Results for crystals of space group I4/mmm: formation energy and volume per atom

Here you'll find 7 crystals of space group I4/mmm. For each, the formation energy and volume per atom were calculated with optPBE-vdW in VASP.

```
crystal	formation energy (eV/atom)	volume per atom (Å³)
VGe2	-0.0565	15.1
MoGe2	-0.0636	15.6
Mn2Al	-0.2799	11.6
TiAu2	-0.4467	17.4
TiPd2	-0.6274	15.7
BaO2	-2.1762	17.0
NbF4	-3.1028	13.7
```

In this table, the volume per atom and the formation energy don't seem to be related in any clear way. The largest volume per atom in the table belongs to TiAu2, at 17.4 Å³, and the smallest volume per atom belongs to Mn2Al, at 11.6 Å³.